# Results for point defects in crystals that contain oxygen: defect formation energy and maximum shift of a host atom

The calculations used MACE-MPA-0 as implemented in MACE. They were carried out for 13 point defects in crystals that contain oxygen. The table gives the resulting defect formation energy and maximum shift of a host atom.

| crystal | crystal structure | defect | defect formation energy (eV) | max. shift of a host atom (Å) |
|---|---|---|---|---|
| GeSn3O8 | Cmmm | Sn vacancy (site 2 of 2), cell of 23 atoms | 11.28 | 0.131 |
| ScAgO2 | P6_3/mmc | Ag-on-Sc antisite, cell of 32 atoms | 9.27 | 0.102 |
| HfTi2NbO8 | Cmm2 | Ti vacancy (site 2 of 2), cell of 23 atoms | 8.83 | 0.295 |
| Na4IrO4 | I4/m | Ir vacancy, cell of 35 atoms | 6.18 | 0.493 |
| Ba3MgTaNbO9 | P3m1 | O vacancy (next to 1 Mg and 1 Ta), cell of 29 atoms | 5.96 | 0.164 |
| ZrHf3O8 | Pmm2 | O vacancy (site 4 of 6), cell of 23 atoms | 5.56 | 0.115 |
| ZrHfO4 | P-4m2 | O vacancy (next to 2 Zr), −1% biaxial strain in the (001) plane, cell of 23 atoms | 5.52 | 0.121 |
| Cs2TiGe3O9 | P6_3/m | O vacancy (next to 2 Ge), cell of 29 atoms | 4.38 | 0.355 |
| Zn2CdO3 | P6_3mc | O vacancy (next to 3 Cd and 1 Zn), cell of 47 atoms | 2.55 | 0.293 |
| MgO | Pm-3n | Mg interstitial, cell of 25 atoms | 1.98 | 0.041 |
| Ag5SnPbO6 | P312 | Pb interstitial, cell of 27 atoms | 1.26 | 1.488 |
| KBrO3 | R3m | O vacancy, cell of 44 atoms | 1.00 | 0.336 |
| CaRuPb2O6 | R-3 | Ca-on-Pb antisite, cell of 30 atoms | −3.70 | 0.092 |

No clear tendency links the defect formation energy to the maximum shift of a host atom here. The Pb interstitial in Ag5SnPbO6 has the largest maximum shift of a host atom of the table, 1.488 Å. The Mg interstitial in MgO has the smallest, 0.041 Å.

Each defect is neutral. Its energy counts exchanged atoms against the pure elements.